Calculated density of states near the Fermi level, change in volume per atom and substitution energy for carbon-doped crystals

The following table gives calculated values of density of states near the Fermi level, change in volume per atom and substitution energy for 13 carbon-doped crystals. All calculations used PBEsol and were run in VASP.

| crystal | crystal structure | defect | DOS within 0.4 eV of the Fermi level (states/eV per atom) | change in volume (%) | substitution energy (eV) |
|---|---|---|---|---|---|
| ZrTiVN3 | P3m1 | C-doped, cell of 24 atoms | 0.451 | 0.54 | 1.41 |
| TaN | NiAs type | C-doped, −1.5% biaxial strain in the (0001) plane, cell of 36 atoms | 0.220 | -0.02 | 1.73 |
| W4MoN5 | P-6m2 | C-doped, cell of 40 atoms | 0.511 | 0.13 | -0.28 |
| ZrN | rock salt | C-doped, cell of 32 atoms | 0.311 | 0.49 | 1.72 |
| MgCuAs | P4/nmm | C-doped, cell of 24 atoms | 0.152 | -4.22 | 3.16 |
| TiN | NiAs type | C-doped, cell of 36 atoms | 0.356 | 0.41 | 2.31 |
| In3AsPN | P3m1 | C-doped, cell of 24 atoms | 0.140 | -4.03 | 2.43 |
| WMoN2 | Pmm2 | C-doped, cell of 32 atoms | 0.501 | 0.08 | -0.06 |
| CrAlB3 | Cm | C-doped, cell of 30 atoms | 0.260 | -0.84 | 1.36 |
| V2N | P-31m | C-doped, cell of 27 atoms | 0.568 | 0.37 | 1.63 |
| In3As2N | P3m1 | C-doped, cell of 24 atoms | 0.154 | -0.39 | 1.76 |
| MoB2 | P6/mmm | C-doped, cell of 24 atoms | 0.460 | 0.18 | 2.03 |
| Ag5Pb2O6 | P-31m | C-doped, cell of 26 atoms | 0.201 | -0.70 | 4.89 |

Reading down the density of states near the Fermi level column, the highest value is that of C-doped V2N, 0.568 states/eV per atom, and the lowest value is that of C-doped In3AsPN, 0.140 states/eV per atom. A higher density of states near the Fermi level mostly goes with a larger change in volume per atom in this table.

An exception: C-doped W4MoN5 has a higher density of states near the Fermi level than C-doped ZrN (0.511 states/eV per atom and 0.311 states/eV per atom), but the change in volume per atom of C-doped W4MoN5, 0.13 %, is smaller than that of C-doped ZrN, 0.49 %. Although the density of states near the Fermi level of C-doped MgCuAs (0.152 states/eV per atom) nearly equals that of C-doped In3As2N (0.154 states/eV per atom), the change in volume per atom differs clearly, -4.22 % for C-doped MgCuAs and -0.39 % for C-doped In3As2N. The mean density of states near the Fermi level is 0.149 states/eV per atom over the 3 crystals that contain arsenic and 0.384 states/eV per atom over the rest.

The defects are neutral, and their energies refer to atoms exchanged with the pure elements.